We take 7 iron-doped crystals that contain nitrogen and compare their gap between filled and empty levels and change in volume per atom, calculated with PBEsol using VASP.

```
crystal,crystal structure,defect,gap between filled and empty levels (eV),change in volume (%)
InN,zinc blende,"Fe-doped, cell of 32 atoms",0.000,-1.87
MnN2O6,Pa-3,"Fe-doped, cell of 36 atoms",0.045,-1.27
Mg3BN3,P6_3/mmc,"Fe-doped, cell of 42 atoms",0.000,-0.58
InAlN2,P3m1,"Fe-doped, +1.6% biaxial strain in the (0001) plane, cell of 36 atoms",0.690,0.06
ScAlN2,Cm,"Fe-doped, +1.5% biaxial strain in the (10-10) plane, cell of 36 atoms",1.062,0.23
Al5BN6,R3,"Fe-doped, cell of 48 atoms",0.929,0.31
Mg2SiGeN4,P2_1,"Fe-doped, cell of 32 atoms",0.146,1.25
```

The 3 crystals that contain aluminium have a mean gap between filled and empty levels of 0.894 eV. For the others it is 0.048 eV. Crystals with a larger gap between filled and empty levels tend to have a larger change in volume per atom as well, though not in every case. The trend fails for Fe-doped ScAlN2 and Fe-doped Mg2SiGeN4. Fe-doped ScAlN2 leads in gap between filled and empty levels, 1.062 eV to 0.146 eV, and yet its change in volume per atom of 0.23 % is smaller than the 1.25 % of Fe-doped Mg2SiGeN4.